In the following table, 8 crystals of space group P-3m1 are compared by their formation energy and Fermi velocity, as calculated with PBEsol in ABINIT 10.8.3.

```
crystal  formation energy (eV/atom)  mean Fermi velocity (×10⁵ m/s)
CuAgSn2                       -0.03                          10.630
CuAuSn2                       -0.15                          11.286
NiCuSn2                       -0.19                           8.633
VWN2                          -0.90                           5.060
VMoN2                         -0.99                           4.958
TaVN2                         -1.19                           2.926
NbVN2                         -1.21                           2.805
TiVN2                         -1.45                           2.631
```

At -0.03 eV/atom, CuAgSn2 has the highest formation energy in the table, and TiVN2, at -1.45 eV/atom, has the lowest. There is a general tendency for the formation energy to be higher when the Fermi velocity is higher. Compared with CuAgSn2, CuAuSn2 has a higher Fermi velocity (11.286 ×10⁵ m/s versus 10.630 ×10⁵ m/s) but a lower formation energy (-0.15 eV/atom versus -0.03 eV/atom), contrary to the general pattern. For the 5 crystals that contain vanadium, the mean formation energy comes to -1.15 eV/atom, whereas the other crystals average -0.12 eV/atom.